### Calculated values: density of states near the Fermi level and lattice parameter a of crystals with the hcp structure

The table lists the calculated density of states near the Fermi level and lattice parameter a of 10 crystals with the hcp structure, obtained with LDA in SIESTA.

| crystal | DOS within 0.2 eV of the Fermi level (states/eV per atom) | a (Å) |
|---|---|---|
| Sn | 0.5 | 3.37 |
| In | 0.5 | 3.27 |
| Zr | 1.0 | 3.16 |
| Hf | 0.8 | 3.11 |
| Ti | 1.0 | 2.87 |
| Ta | 1.2 | 2.84 |
| Re | 0.8 | 2.73 |
| Mo | 1.3 | 2.72 |
| Ir | 1.1 | 2.71 |
| V | 1.6 | 2.55 |

Sn has the largest lattice parameter a in the table (3.37 Å), and V has the smallest lattice parameter a (2.55 Å). In general, the lattice parameter a is smaller for crystals whose density of states near the Fermi level is higher. Against this tendency, Zr has a higher density of states near the Fermi level than Re (1.0 states/eV per atom and 0.8 states/eV per atom) and still a larger lattice parameter a (3.16 Å and 2.73 Å).